## Calculated electron affinity and ionisation energy of films that contain antimony

For each of the 13 films that contain antimony below, the electron affinity and ionisation energy were calculated with PBEsol, using PySCF. The geometries come from an earlier relaxation with PBE.

```
crystal             crystal structure                     film  electron affinity (eV)  ionisation energy (eV)
Al3SbAs2(100)                   I-4m2                    4.2 Å                   3.673                   5.064
AlGa2SbP2(100)                  I-4m2                    4.1 Å                   3.947                   4.840
InAlSb2(11-20)                    R3m                    9.1 Å                   3.956                   4.757
KSbSe2(001)                      P2/c                   12.5 Å                   4.002                   4.971
AlIn4Sb3As2(11-20)                R3m                    9.0 Å                   4.010                   4.763
In6BiSb2AsP2(100)                   –   9 Å, Bi at the surface                   4.064                   4.250
InSb(110)                 zinc blende                   14.1 Å                   4.084                   4.458
Al2SbAs(11-20)                    R3m                    8.5 Å                   4.134                   4.982
In3SbAsP(100)                       –   9 Å, As at the surface                   4.198                   4.722
Al5SbAs3P(010)                   Imm2                    8.2 Å                   4.208                   4.884
LaSbTe(100)                    P4/nmm                    8.8 Å                   4.346                   4.486
AlBSbAs(11-20)                    R3m                    7.8 Å                   4.424                   5.023
Al5Sb2As3(110)                      –  10 Å, Sb at the surface                   4.469                   4.683
```

The largest electron affinity here belongs to Al5Sb2As3(110) (4.469 eV), and the smallest to Al3SbAs2(100) (3.673 eV). The ionisation energy shows no obvious dependence on the electron affinity across the table.